The maximum gap near the Fermi level, distance to the site's neighbours and change in volume per atom given below for 6 aluminium-doped crystals were obtained from r2SCAN calculations performed with VASP 6.6.1.

| crystal | crystal structure | defect | max. gap near the Fermi level (eV) | mean distance to neighbours (Å) | change in volume (%) |
|---|---|---|---|---|---|
| SiGe9 | I-4m2 | Al-doped, cell of 30 atoms | 0.502 | 2.46 | 0.4 |
| InTe | I4/mcm | Al-doped, cell of 32 atoms | 0.211 | 2.66 | -0.7 |
| SiGe2SnO8 | C2/m | Al-doped, cell of 48 atoms | 3.011 | 1.91 | -1.7 |
| TiSn3S8 | R-3m | Al-doped, cell of 24 atoms | 0.751 | 2.44 | -2.7 |
| SnO2 | P4_2/mnm | Al-doped, cell of 24 atoms | 2.149 | 1.95 | -2.8 |
| GeSnO4 | P-42_1m | Al-doped, cell of 24 atoms | 2.360 | 1.93 | -3.2 |

The values of distance to the site's neighbours span the interval between 1.91 Å, for Al-doped SiGe2SnO8, and 2.66 Å, for Al-doped InTe. Ordering the crystals by maximum gap near the Fermi level gives exactly the reverse of the sequence obtained by ordering them by distance to the site's neighbours. A mean distance to the site's neighbours of 1.93 Å is found for the 3 crystals that contain oxygen, and a mean of 2.52 Å for all others.